## Shear modulus and volume per atom across crystals that contain silicon

This table covers 17 crystals that contain silicon. Their shear modulus and volume per atom were calculated in UPET 0.3.1 at the PET-OMat-S level.

| crystal | shear modulus (GPa) | volume per atom (Å³) |
|---|---|---|
| Si3Ge2Sn5 (R3m) | 24.6 | 28.8 |
| Ta2SiGe4Pb (P-42m) | 9.4 | 26.7 |
| Au3SiSn3 (Cm) | 12.8 | 23.4 |
| La2AuPt3SiSn3 (P1) | 20.2 | 22.8 |
| Si21Ge2Sn (Cm) | 55.4 | 21.2 |
| Zr2Si3Pb (C2/m) | 58.5 | 19.0 |
| Zr2NbNiSi4 (Pm) | 66.1 | 15.9 |
| Ti2W2Si3Ge (Pm) | 73.0 | 15.3 |
| Ni2Pd2Ir4Si5Ge3 (Pm) | 68.0 | 14.7 |
| HfNiSi2 (P4/mmm) | 54.0 | 14.3 |
| TiMoSi3Ge (C2) | 116.5 | 14.3 |
| VMoSi2Ge2 (F222) | 109.8 | 14.2 |
| CoIrSi4 (P4/mmm) | 51.0 | 14.2 |
| TiCo2MoSi2 (Pmc2_1) | 114.7 | 12.8 |
| Si3GeSn2N8 (C2) | 95.3 | 11.8 |
| SiGe2Sn3N8 (Cm) | 123.6 | 11.6 |
| V3MnFe4Co4Si4 (P-43m) | 99.6 | 11.2 |

On the whole, entries whose volume per atom is larger show a lower shear modulus. Ti2W2Si3Ge runs against this trend: its volume per atom is larger than that of CoIrSi4 (15.3 Å³ against 14.2 Å³), yet its shear modulus, at 73.0 GPa, is higher than the 51.0 GPa of CoIrSi4. TiMoSi3Ge is another exception: its volume per atom of 14.3 Å³ is larger than the 11.8 Å³ of Si3GeSn2N8, yet its shear modulus of 116.5 GPa is higher than the 95.3 GPa of Si3GeSn2N8. Compare HfNiSi2 and VMoSi2Ge2. Their volumes per atom are close, 14.3 Å³ and 14.2 Å³, yet their shear moduli are 54.0 GPa and 109.8 GPa. Mean shear modulus: 113.7 GPa for the 3 crystals that contain molybdenum, 58.0 GPa for the others.